## Calculated estimated Vickers hardness, volume per atom, formation energy and Poisson's ratio of crystals of space group Cm that contain phosphorus

The estimated Vickers hardness, volume per atom, formation energy and Poisson's ratio of 9 crystals of space group Cm that contain phosphorus appear in the table that follows. They come from calculations with SevenNet-l3i5, carried out in SevenNet.

| crystal | estimated Vickers hardness (GPa) | volume per atom (Å³) | formation energy (eV/atom) | Poisson's ratio |
|---|---|---|---|---|
| Al7SbAs2P4 | 5 | 22.7 | −0.5114 | 0.29 |
| AlGa4SbAsP3 | 5 | 22.9 | −0.3641 | 0.28 |
| Al4In4Sb3AsP4 | 4 | 27.3 | −0.2656 | 0.30 |
| Ga2InAsP2 | 5 | 23.6 | −0.3415 | 0.26 |
| In7SbAs2P4 | 4 | 28.6 | −0.2088 | 0.28 |
| Al2GaIn5As2P6 | 5 | 24.9 | −0.3152 | 0.26 |
| Ga7SbAs2P4 | 5 | 22.7 | −0.3413 | 0.28 |
| Ga2In4As5P | 4 | 27.1 | −0.2665 | 0.29 |
| Ga6PN5 | 10 | 12.9 | −0.3218 | 0.29 |

The highest formation energy in the table belongs to In7SbAs2P4, at −0.2088 eV/atom, and the lowest to Al7SbAs2P4, at −0.5114 eV/atom. As a general tendency, where the volume per atom is larger, the formation energy is higher too. Compare AlGa4SbAsP3 with Ga6PN5: AlGa4SbAsP3 has the larger volume per atom, 22.9 Å³ as against 12.9 Å³, and yet its formation energy (−0.3641 eV/atom) is lower than that of Ga6PN5 (−0.3218 eV/atom). A tidy trend appears in Al7SbAs2P4 −0.5114 eV/atom, Ga7SbAs2P4 −0.3413 eV/atom, In7SbAs2P4 −0.2088 eV/atom, where the formation energy goes up with each step down the group. With volumes per atom of 22.7 Å³ and 22.9 Å³, Al7SbAs2P4 and AlGa4SbAsP3 are close in volume per atom. Their formation energies, however, are −0.5114 eV/atom and −0.3641 eV/atom respectively.